Crystals that contain sulfur: band gaps

For 10 crystals that contain sulfur, the table gives the band gaps. The calculations used WC as implemented in Elk 10.4.9. The structures used here had been relaxed with PBE. The mean atomic mass follows directly from the formula and was not calculated.

| crystal | band gap (eV) | mean atomic mass (u) |
|---|---|---|
| Yb4S3O (Pm-3m) | 0.00 | 101 |
| MgPb2SeS2 (Immm) | 0.45 | 97 |
| Yb4SO3 (Pm-3m) | 0.00 | 97 |
| Ag3SI (R3) | 0.41 | 97 |
| Zn2Hg2SeS3 (Pm) | 0.00 | 88 |
| MgCdTeS (R3m) | 0.66 | 74 |
| Rb2S (antifluorite) | 1.96 | 68 |
| Zr3HfS8 (P-4m2) | 0.80 | 59 |
| MgZn3S4 (Pmm2) | 2.10 | 44 |
| Li2ZnSnS4 (I-42m) | 1.62 | 41 |

The mean atomic mass tends to be lower in crystals whose band gap is larger. MgPb2SeS2 and Zn2Hg2SeS3 go against this tendency. The band gap of MgPb2SeS2 is larger (0.45 eV against 0.00 eV), yet its mean atomic mass is higher (97 u against 88 u). Calculations of this kind do not establish that all these crystals can be made. Some of them exist only on paper.